Crystals of space group P1: calculated mean nearest-neighbour distance, formation energy and density

Here we compare 15 crystals of space group P1 in terms of their mean nearest-neighbour distance, formation energy and density. The values were computed with PBEsol, using GPAW.

```
crystal      mean nearest-neighbour distance (Å)  formation energy (eV/atom)  density (g/cm³)
Ge2BiSbTe5                                  2.85                      -0.082             6.75
Li2AlGa2Ge                                  2.62                      -0.197             3.99
Ru3OsGeSn3                                  2.56                      -0.002            11.77
TeSe5                                       2.49                      -0.005             5.76
CdAg2GeSe4                                  2.47                      -0.252             5.78
ZrVTe3S5                                    2.47                      -0.585             5.18
Si5GeSn2                                    2.41                       0.102             3.96
GeSeS                                       2.29                      -0.284             4.05
Cu3SbS4                                     2.28                      -0.220             4.98
ZrHfTi2O8                                   1.91                      -3.316             6.33
YScSiGeO7                                   1.78                      -2.933             4.15
TaV3O10                                     1.74                      -2.376             5.44
ZrTi2Si3O12                                 1.69                      -2.910             2.63
Si3GeO8                                     1.64                      -2.445             2.23
SiO2                                        1.63                      -2.736             1.91
```

The mean nearest-neighbour distance and the formation energy broadly go together: where the mean nearest-neighbour distance is larger, the formation energy is usually higher as well. One exception is Li2AlGa2Ge: its mean nearest-neighbour distance of 2.62 Å is larger than that of Si5GeSn2 (2.41 Å), but its formation energy, -0.197 eV/atom, is lower than the 0.102 eV/atom of Si5GeSn2. A further exception involves ZrHfTi2O8 and Si3GeO8: ZrHfTi2O8 has the larger mean nearest-neighbour distance (1.91 Å against 1.64 Å), yet its formation energy is lower than that of Si3GeO8 (-3.316 eV/atom against -2.445 eV/atom). The formation energy spans a range from -3.316 eV/atom for ZrHfTi2O8 to 0.102 eV/atom for Si5GeSn2. If we separate out the 6 crystals that contain oxygen, their mean formation energy comes to -2.786 eV/atom, while the rest average -0.169 eV/atom.